**Work function, density of states near the Fermi level and surface energy for a set of films that contain hydrogen**

The table below lists the work function, density of states near the Fermi level and surface energy of 7 films that contain hydrogen, all calculated with PBEsol in Quantum ESPRESSO.

```
crystal       crystal structure    film  work function (eV)  DOS within 0.2 eV of the Fermi level (states/eV per atom)  surface energy (J/m²)
Li4RhH4(001)               I4/m   8.1 Å                 3.1                                                      0.177                   0.72
CaNiGeH(100)             P4/nmm   7.9 Å                 3.3                                                      0.200                   1.06
TaVH(010)                    Cm   8.1 Å                 3.8                                                      0.861                   2.88
Hf2HC(10-10)               R-3m   5.7 Å                 3.9                                                      0.554                   2.96
VSnH(11-20)               P-6m2   6.5 Å                 4.2                                                      0.764                   1.39
TiH2(101)                I4/mmm   7.6 Å                 4.2                                                      0.523                   1.54
NiH(110)              rock salt  11.7 Å                 4.6                                                      0.537                   1.98
```

With 0.861 states/eV per atom, TaVH(010) shows the highest density of states near the Fermi level of the set, whereas Li4RhH4(001), at 0.177 states/eV per atom, shows the lowest density of states near the Fermi level. On the whole, a higher density of states near the Fermi level goes with a higher surface energy in this table. An exception to the tendency is found in VSnH(11-20) and NiH(110), where the density of states near the Fermi level is higher for VSnH(11-20) (0.764 states/eV per atom versus 0.537 states/eV per atom) while the surface energy of VSnH(11-20) is lower (1.39 J/m² versus 1.98 J/m²).